## Crystals that contain palladium: bulk modulus and density

We calculate the bulk modulus and density of 8 crystals that contain palladium with MACE-MPA-0, using MACE 0.3.16, and collect the results in the table below. The mean atomic mass is not a calculated result. It follows from the formula.

```
crystal     structure  bulk modulus (GPa)  mean atomic mass (u)  density (g/cm³)
MnFePd2          Pmmm              153.34                    81              9.2
Fe2NiPdB4          Pm              232.19                    40              7.8
Fe4NiPd3B8         Cm              192.18                    43              8.0
Mn2FeNi4Pd      P-4m2              150.39                    63              8.6
Fe4Ni3PdB8         Cm              218.61                    37              7.5
PdPt3Bi7Sb         R3               80.39                   190             12.0
Co5AgPd        P2_1/m              165.35                    73              9.5
FeNi4Pd         P-3m1              192.66                    66              9.1
```

Fe2NiPdB4 shows the highest bulk modulus in the table, at 232.19 GPa, while PdPt3Bi7Sb has the lowest, at 80.39 GPa. Crystals with a higher bulk modulus mostly have a lower mean atomic mass. The tendency does not hold for Co5AgPd and Mn2FeNi4Pd. With 165.35 GPa against 150.39 GPa, Co5AgPd has the higher bulk modulus, yet its mean atomic mass (73 u) is higher than that of Mn2FeNi4Pd (63 u). Averaging the bulk modulus gives 214.33 GPa over the 3 crystals that contain boron and 148.43 GPa over the others.